Below are calculated values of work function and surface energy for 13 films with (010) faces. All calculations used PBEsol in SIESTA 5.4.2.

| crystal | crystal structure | film | work function (eV) | surface energy (J/m²) |
|---|---|---|---|---|
| Al5Cu4Ag(010) | Cm | 4.1 Å | 4.4 | 1.49 |
| TiSi2(010) | Fddd | 6.1 Å | 4.6 | 2.25 |
| HfPtSi2(010) | Pmn2_1 | 5.7 Å | 4.4 | 1.89 |
| Zr2ZnNiGe2(010) | Immm | 7.7 Å | 3.9 | 2.24 |
| InS(010) | Pnnm | 16.0 Å | 4.2 | 0.71 |
| Y2Al3SiSn(010) | Cm | 6.2 Å | 3.6 | 1.29 |
| La2Al6AuPt(010) | Cm | 4.3 Å | 3.7 | 1.53 |
| NbFeO4(010) | Cmmm | 13.4 Å | 6.1 | 0.42 |
| MnCoP(010) | Pnma | 5.1 Å | 4.5 | 2.67 |
| CuRuBC(010) | Amm2 | 3.5 Å | 4.7 | 2.20 |
| PdS2(010) | Pbca | 8.4 Å | 5.0 | 0.68 |
| Al6Ni5Cu(010) | Cmmm | 12.2 Å | 4.6 | 1.95 |
| SrZn2Si2(010) | Imm2 | 6.6 Å | 3.6 | 0.98 |

The data give no clear link between the surface energy and the work function. MnCoP(010) has the highest surface energy in the table, 2.67 J/m², and NbFeO4(010) the lowest, 0.42 J/m².